Calculations with SCAN in GPAW 26.7.0 give the minimum direct gaps for the 9 crystals that contain boron in the table below. We did not relax the structures with the same method: that step had already been done with PBEsol. Note the difference in origin: the mean atomic mass follows from the formula, while the other values were calculated. These calculations say nothing about whether each crystal can be made. Several are known only on paper.

```
crystal            mean atomic mass (u)  minimum direct gap (eV)
GaBAs2 (R3m)                         58                      0.5
BC2N (Pmm2)                          12                      2.3
AlBPN (P3m1)                         21                      1.8
Al2BSbAs2 (Imm2)                     56                      1.7
GaInBP3 (P3m1)                       48                      0.5
TaZn2BAs4 (I-4)                      78                      0.4
AlGaB2N4 (Cm)                        22                      4.5
InBP2 (P-4m2)                        47                      0.7
BAs (zinc blende)                    43                      3.6
```

The minimum direct gap is largest for AlGaB2N4, at 4.5 eV, and smallest for TaZn2BAs4, at 0.4 eV. In most of the table, the mean atomic mass falls as the minimum direct gap rises, so that a larger minimum direct gap tends to come with a lower mean atomic mass. AlGaB2N4 and BC2N go against this. Although AlGaB2N4 has the larger minimum direct gap of the two (4.5 eV and 2.3 eV), its mean atomic mass of 22 u is higher than the 12 u of BC2N. Of the crystals in the table, 3 contain nitrogen. Their mean minimum direct gap is 2.9 eV, while that of the others is 1.2 eV.